## Table of minimum direct gaps for crystals of three elements

The calculations used PBEsol0 as implemented in the unnamed code. They were carried out for 20 crystals of three elements. The table gives the resulting minimum direct gaps. Each crystal structure was first relaxed with PBEsol. The present values were calculated afterwards. Mean atomic masses come from the formulas alone. No calculation was needed for them.

```
crystal,structure,minimum direct gap (eV),mean atomic mass (u)
Sc2Si2O7,C2/m,7.4,23.5
LiTaO3,R3c,6.1,47.2
Mg3ZnO4,Cmmm,6.0,25.3
Mg3ZnO4,Pm-3m,5.9,25.3
Mg3ZnO4,R-3m,5.9,25.3
MgCr2O4,I4_1/amd,5.2,27.5
ZnCr2O4,I4_1/amd,5.0,33.3
NaNbO3,R3c,4.8,32.8
GaFeO3,R32,4.6,34.7
ScNbO4,I-4m2,4.4,33.6
GaAlN2,P4/mmm,4.3,31.2
NbGaO4,I-4m2,4.2,37.8
ScGa5N6,R3,4.1,39.8
AlCuS2,I-42d,3.7,38.7
MgZn4O5,R3m,3.3,36.6
Zn2SeS,P3m1,3.3,60.4
Au5BrCl4,I4/mmm,2.8,120.7
Ga2AsP,P3m1,2.5,61.3
Cd2SeS,P3m1,2.2,84.0
ZnCdO2,P3m1,2.1,52.4
```

Sc2Si2O7 has the largest minimum direct gap of the table, 7.4 eV. ZnCdO2 has the smallest, 2.1 eV. In most pairs of crystals, the one with the larger minimum direct gap has the lower mean atomic mass. Compare LiTaO3 with GaAlN2. LiTaO3 has the larger minimum direct gap of the two, 6.1 eV against 4.3 eV. Its mean atomic mass is still higher, 47.2 u against 31.2 u. This pair is an exception. Split the table into the 13 crystals that contain oxygen and the others. The mean minimum direct gap is 5.0 eV in the first group. It is 3.3 eV in the second.